Below are calculated values for 8 crystals of space group I-4. The table gives the band gaps, computed with SCAN in GPAW 26.7.0. Relaxation of the structures was done earlier, with PBEsol. The mean atomic mass column is not computed. It is fixed by the chemical formula.

```
crystal     mean atomic mass (u)  band gap (eV)
AlPO4                      20.33            6.4
BPO4                       17.63            8.1
Cu2ZnSnSe4                 78.38            0.0
GaPO4                      27.45            5.5
BaSrHfSnO6                 61.81            4.8
Al2HgTe4                  109.28            1.3
TaZn2BAs4                  77.78            0.3
AlIn4SbAs4                 90.77            0.3
```

Crystals with a higher mean atomic mass mostly have a smaller band gap. Compare Al2HgTe4 with Cu2ZnSnSe4. The mean atomic mass is 109.28 u for Al2HgTe4 and 78.38 u for Cu2ZnSnSe4. The band gap is 1.3 eV for Al2HgTe4 and 0.0 eV for Cu2ZnSnSe4, so it is larger for the crystal with the higher mean atomic mass. Of the crystals in the table, 4 contain oxygen. They average 6.2 eV in band gap. The remaining crystals average 0.5 eV.